## Densities of states near the Fermi level of crystals that contain lithium

The table lists the densities of states near the Fermi level of 17 crystals that contain lithium, calculated with PBEsol in VASP. A prior PBE relaxation fixes the structures used here. Unlike the other columns, the mean atomic mass follows from the formula rather than from the calculations.

| crystal | structure | DOS within 0.2 eV of the Fermi level (states/eV per atom) | mean atomic mass (u) |
|---|---|---|---|
| Li2AuP | P6_3/mmc | 0.076 | 60.46 |
| LiAl2AgSi2 | P-3m1 | 0.168 | 37.49 |
| LiSi2C4 | Amm2 | 0.183 | 15.88 |
| LiCu2P2 | I4/mmm | 0.198 | 39.20 |
| Li2ZnSi3 | P3m1 | 0.201 | 27.25 |
| LiCuSi2 | Cmcm | 0.207 | 31.66 |
| Li3ZnSn | R3m | 0.217 | 40.98 |
| CaLi4CdGe2 | R-3m | 0.242 | 40.69 |
| LiGe2C4 | Amm2 | 0.306 | 28.61 |
| LiCu3 | I4/mmm | 0.311 | 49.39 |
| LiTlAg2 | I4/mmm | 0.317 | 106.77 |
| LiNiSi2 | Cmcm | 0.396 | 30.45 |
| LiPdSi2 | Cmcm | 0.415 | 42.38 |
| Ca2LiOsO6 | Fm-3m | 0.422 | 37.33 |
| Li3TlTe3 | Pm-3m | 0.441 | 86.86 |
| LiMnS2 | R-3m | 0.448 | 31.50 |
| Li2Mg | Cmcm | 0.489 | 12.73 |

Li2Mg has the highest density of states near the Fermi level in the table, at 0.489 states/eV per atom, and Li2AuP the lowest, at 0.076 states/eV per atom. Across the table, the mean atomic mass and the density of states near the Fermi level vary without a clear connection. LiCuSi2 and LiMnS2 share almost the same mean atomic mass (31.66 u, 31.50 u) and still differ clearly in density of states near the Fermi level (0.207 states/eV per atom, 0.448 states/eV per atom). Whether all of these crystals can be made lies outside what these calculations show, and some of them exist only on paper.